### Sheets that contain selenium: minimum direct gap, electron affinity and ionisation energy

Below are the minimum direct gap, electron affinity and ionisation energy of 7 sheets that contain selenium, each obtained from an RPBE calculation in SIESTA 5.4.2.

| crystal | minimum direct gap (eV) | electron affinity (eV) | ionisation energy (eV) |
|---|---|---|---|
| Zr2Se3S | 0.70 | 4.99 | 5.7 |
| Sn2Se3S | 0.94 | 5.17 | 6.0 |
| Bi2Sb4Te3Se6 | 1.05 | 4.86 | 5.6 |
| Bi2As4Te3Se6 | 0.79 | 4.88 | 5.6 |
| HfSe2 | 1.57 | 4.78 | 5.6 |
| SnSe | 1.29 | 3.20 | 4.2 |
| PtSe2 | 1.54 | 4.22 | 5.6 |

A larger electron affinity mostly goes with a smaller minimum direct gap in this table. Compare HfSe2 and SnSe: electron affinity 4.78 eV against 3.20 eV, minimum direct gap 1.57 eV against 1.29 eV. Despite the larger electron affinity, HfSe2 has the larger minimum direct gap. The largest minimum direct gap belongs to HfSe2, at 1.57 eV. The smallest minimum direct gap belongs to Zr2Se3S, at 0.70 eV.